The values in the table are computed ones: the Young's modulus, density and mean nearest-neighbour distance of 13 crystals that contain bismuth, from r2SCAN runs in GPAW 26.7.0.

```json
[
  {"crystal": "YPdBi (half-Heusler)", "Young's modulus (GPa)": 109, "density (g/cm³)": 9.0, "mean nearest-neighbour distance (Å)": 2.8958},
  {"crystal": "Al2BiAs (P3m1)", "Young's modulus (GPa)": 82, "density (g/cm³)": 5.1, "mean nearest-neighbour distance (Å)": 2.5592},
  {"crystal": "Al4Bi2SbAs (P-42m)", "Young's modulus (GPa)": 79, "density (g/cm³)": 5.2, "mean nearest-neighbour distance (Å)": 2.5963},
  {"crystal": "Li2Mg2BiAs (P-4m2)", "Young's modulus (GPa)": 76, "density (g/cm³)": 4.2, "mean nearest-neighbour distance (Å)": 2.7639},
  {"crystal": "ZnSiBiSb (I2_12_12_1)", "Young's modulus (GPa)": 75, "density (g/cm³)": 6.1, "mean nearest-neighbour distance (Å)": 2.6329},
  {"crystal": "LaBi (rock salt)", "Young's modulus (GPa)": 75, "density (g/cm³)": 7.8, "mean nearest-neighbour distance (Å)": 3.3322},
  {"crystal": "SnBi (rock salt)", "Young's modulus (GPa)": 67, "density (g/cm³)": 8.7, "mean nearest-neighbour distance (Å)": 3.1542},
  {"crystal": "LiCdBi (half-Heusler)", "Young's modulus (GPa)": 51, "density (g/cm³)": 6.8, "mean nearest-neighbour distance (Å)": 2.9681},
  {"crystal": "NaLi5Bi2 (P3m1)", "Young's modulus (GPa)": 45, "density (g/cm³)": 4.3, "mean nearest-neighbour distance (Å)": 2.8445},
  {"crystal": "Cs2AgBiBr6 (Fm-3m)", "Young's modulus (GPa)": 26, "density (g/cm³)": 4.8, "mean nearest-neighbour distance (Å)": 3.0612},
  {"crystal": "CsNa2Bi (Heusler)", "Young's modulus (GPa)": 22, "density (g/cm³)": 4.7, "mean nearest-neighbour distance (Å)": 3.5549},
  {"crystal": "K3Bi (Fm-3m)", "Young's modulus (GPa)": 20, "density (g/cm³)": 3.4, "mean nearest-neighbour distance (Å)": 3.7088},
  {"crystal": "Cs3Bi (Fm-3m)", "Young's modulus (GPa)": 12, "density (g/cm³)": 4.9, "mean nearest-neighbour distance (Å)": 4.0602}
]
```

The Young's modulus spans the range from 12 GPa for Cs3Bi to 109 GPa for YPdBi. If you compare two crystals from the table, the one with the larger mean nearest-neighbour distance usually has the lower Young's modulus. Compare LaBi with NaLi5Bi2. Although LaBi has a larger mean nearest-neighbour distance (3.3322 Å versus 2.8445 Å), its Young's modulus is higher (75 GPa versus 45 GPa). A similar mean nearest-neighbour distance does not mean a similar Young's modulus. YPdBi and NaLi5Bi2 have 2.8958 Å and 2.8445 Å for the mean nearest-neighbour distance, but 109 GPa and 45 GPa for the Young's modulus. The 3 crystals that contain caesium have a mean Young's modulus of 20 GPa, the others one of 68 GPa.